Calculations with VASP at the r2SCAN+rVV10 level yielded the density of states near the Fermi level and work function reported below for 9 films with (11-20) faces. The geometries were taken from earlier relaxations performed with r2SCAN.

| crystal | crystal structure | film | DOS within 0.2 eV of the Fermi level (states/eV per atom) | work function (eV) |
|---|---|---|---|---|
| SnC(11-20) | R-3m | 7.1 Å | 0.2 | 4.10 |
| NbAlN2(11-20) | R-3m | 8.7 Å | 0.2 | 3.42 |
| AgAu(11-20) | WC type | 8.6 Å | 0.3 | 4.60 |
| MoSiC2(11-20) | P3m1 | 9.3 Å | 0.3 | 4.60 |
| PdTe(11-20) | NiAs type | 12.5 Å | 0.5 | 4.83 |
| ZnCuTe2(11-20) | P3m1 | 4.1 Å | 0.5 | 5.47 |
| MoB2(11-20) | P6/mmm | 7.5 Å | 0.6 | 5.32 |
| MoP(11-20) | WC type | 6.4 Å | 0.7 | 4.67 |
| PtRu(11-20) | WC type | 9.6 Å | 1.4 | 4.98 |

The largest work function in the table is found for ZnCuTe2(11-20), at 5.47 eV, and the smallest for NbAlN2(11-20), at 3.42 eV. A larger work function is mostly found in crystals whose density of states near the Fermi level is also higher. For MoP(11-20) and ZnCuTe2(11-20) the tendency does not hold. With 0.7 states/eV per atom, the density of states near the Fermi level of MoP(11-20) is higher than the 0.5 states/eV per atom of ZnCuTe2(11-20), yet its work function, 4.67 eV, is smaller than 5.47 eV.